**Calculation record: maximum atomic spin moment and maximum gap near the Fermi level of point defects in crystals that contain iodine**

Listed below are 10 point defects in crystals that contain iodine with their maximum atomic spin moment and maximum gap near the Fermi level, calculated in VASP at the PBEsol level.

| crystal | crystal structure | defect | max. spin moment of an atom (μB) | max. gap near the Fermi level (eV) |
|---|---|---|---|---|
| AsI3 | – | Zr-doped, sheet, cell of 32 atoms | 0.472 | 1.995 |
| CaH12I2O6 | P321 | S-doped, cell of 42 atoms | 0.421 | 2.256 |
| RbPb2I5 | I4/mcm | 5% Se | 0.420 | 1.680 |
| KI | Immm | 25% Te, −2.25% biaxial strain in the (110) plane | 0.415 | 3.030 |
| BaSrIClF2 | Pm | 25% Te | 0.389 | 2.853 |
| CdI2 | – | 12.5% S, sheet | 0.377 | 2.149 |
| BaScIO2 | Cmcm | Te-doped, cell of 30 atoms | 0.361 | 2.140 |
| CsRbAg4I6 | Amm2 | 16.7% Te | 0.336 | 1.470 |
| Cs4ZrHfI12 | R-3m | I vacancy (next to 1 Hf), cell of 35 atoms | 0.225 | 1.688 |
| K5ICl4 | R-3m | Cl vacancy (site 2 of 2), cell of 29 atoms | 0.010 | 2.473 |

In the table, the maximum gap near the Fermi level of KI with 25% Te (3.030 eV) is the largest, and that of CsRbAg4I6 with 16.7% Te (1.470 eV) the smallest. The maximum gap near the Fermi level and the maximum atomic spin moment appear unrelated in these data. A similar maximum gap near the Fermi level does not imply a similar maximum atomic spin moment: RbPb2I5 with 5% Se has 1.680 eV and 0.420 μB, the I vacancy in Cs4ZrHfI12 has 1.688 eV and 0.225 μB.